Each row is one of 6 films with (111) faces, with its calculated work function and density of states near the Fermi level. The method was r2SCAN, and the program was VASP. All crystal structures had been relaxed with PBE before these calculations.

```
crystal        crystal structure    film  work function (eV)  DOS within 0.2 eV of the Fermi level (states/eV per atom)
Cs2TaCl6(111)              Fm-3m  12.3 Å               3.196                                                       1.05
TiH2(111)               fluorite  12.8 Å               4.080                                                       0.64
Cu(111)                      fcc   4.2 Å               4.734                                                       0.33
ZrIr3(111)            Cu3Au type   9.2 Å               4.738                                                       1.06
Ru(111)                      fcc  17.6 Å               4.969                                                       1.19
Ni3Pd(111)            Cu3Au type   4.2 Å               4.983                                                       1.17
```

Work function and density of states near the Fermi level go together, as a rule. A larger work function mostly comes with a higher density of states near the Fermi level. Compare Cu(111) with Cs2TaCl6(111). The work function is 4.734 eV for Cu(111) and 3.196 eV for Cs2TaCl6(111). The density of states near the Fermi level is 0.33 states/eV per atom and 1.05 states/eV per atom. So Cu(111) has the larger work function and yet the lower density of states near the Fermi level.